Calculations were carried out with VASP 6.6.1 at the PBE level for 14 crystals of four elements. The Young's modulus and static permittivity obtained are listed below. Unlike the other quantities, the mean atomic mass follows from the composition alone and was not obtained from the calculations.

| crystal | structure | Young's modulus (GPa) | mean atomic mass (u) | static relative permittivity |
|---|---|---|---|---|
| ZrHfPb2O6 | Cm | 147.6 | 78 | 51 |
| ZrSnPb2O6 | Cm | 147.6 | 72 | 61 |
| Ba2ZrHfO6 | P4/mmm | 241.1 | 64 | 58 |
| SrTi2PbO6 | P4mm | 107.9 | 49 | 106 |
| LaY2ScO6 | R3 | 146.3 | 46 | 22 |
| ScAlIn2N4 | Cm | 156.3 | 45 | 12 |
| MgGeSn2O6 | R3 | 124.4 | 43 | 25 |
| LaScAs2O8 | I-4m2 | 105.4 | 38 | 21 |
| YTaSi2O8 | I-4m2 | 245.1 | 38 | 13 |
| Mg2ZnCdO4 | P4mm | 135.1 | 36 | 25 |
| Al2CuAgO4 | P-6m2 | 176.7 | 36 | 10 |
| ScAl2InN4 | I-4 | 186.6 | 34 | 11 |
| Si5GeSnC5 | R3 | 298.9 | 33 | 13 |
| Al2GaBN4 | P3m1 | 197.6 | 24 | 12 |

Crystals with a higher static permittivity tend to have a higher mean atomic mass as well. A departure from this tendency is seen for Mg2ZnCdO4 and ScAlIn2N4. Although the static permittivity of Mg2ZnCdO4 (25) is higher than that of ScAlIn2N4 (12), its mean atomic mass is lower, at 36 u against 45 u. An exception is likewise recorded for SrTi2PbO6 relative to ZrHfPb2O6. The higher static permittivity belongs to SrTi2PbO6, at 106 against 51, yet a mean atomic mass of 49 u is obtained for SrTi2PbO6, which is lower than the 78 u of ZrHfPb2O6. When the crystals are divided according to whether they contain lead, mean static permittivities of 73 (for the 3 that do) and 20 (for the others) are found.